Densities of states near the Fermi level in crystals that contain carbon, computed values

Using GPAW 26.7.0 with r2SCAN, densities of states near the Fermi level were calculated for 17 crystals that contain carbon. The table gives the results. All calculations start from structures relaxed with PBE. No calculation lies behind the mean atomic mass. It is fixed by the composition in the formula.

| crystal | mean atomic mass (u) | DOS within 0.2 eV of the Fermi level (states/eV per atom) |
|---|---|---|
| Si6GeC (P3m1) | 31.64 | 0.082 |
| GePb3C2 (P3m1) | 119.71 | 0.227 |
| HfC (P6_3/mmc) | 95.25 | 0.075 |
| TiTa2C3 (P-3m1) | 74.30 | 0.309 |
| TaCrAlC (P6_3mc) | 67.98 | 0.507 |
| GeSn2C (Pmm2) | 80.52 | 0.394 |
| Si4GeC3 (Cm) | 27.63 | 0.121 |
| TaC (P6_3/mmc) | 96.48 | 0.429 |
| Si4Ge3SnC2 (Cm) | 47.30 | 0.098 |
| Li2BC2 (I4/mmm) | 9.74 | 0.264 |
| ZrMoCS (P-6m2) | 57.81 | 0.479 |
| HfC (rock salt) | 95.25 | 0.118 |
| TiC (rock salt) | 29.94 | 0.129 |
| YNi2B2C (I4/mmm) | 39.99 | 0.492 |
| Sc3SnC (Pm-3m) | 53.12 | 0.483 |
| Zr2HfC3 (I4/mmm) | 66.16 | 0.120 |
| Si3C (P3m1) | 24.07 | 0.182 |

No clear relation between mean atomic mass and density of states near the Fermi level shows up in this table. The density of states near the Fermi level ranges from 0.075 states/eV per atom for HfC (P6_3/mmc) to 0.507 states/eV per atom for TaCrAlC.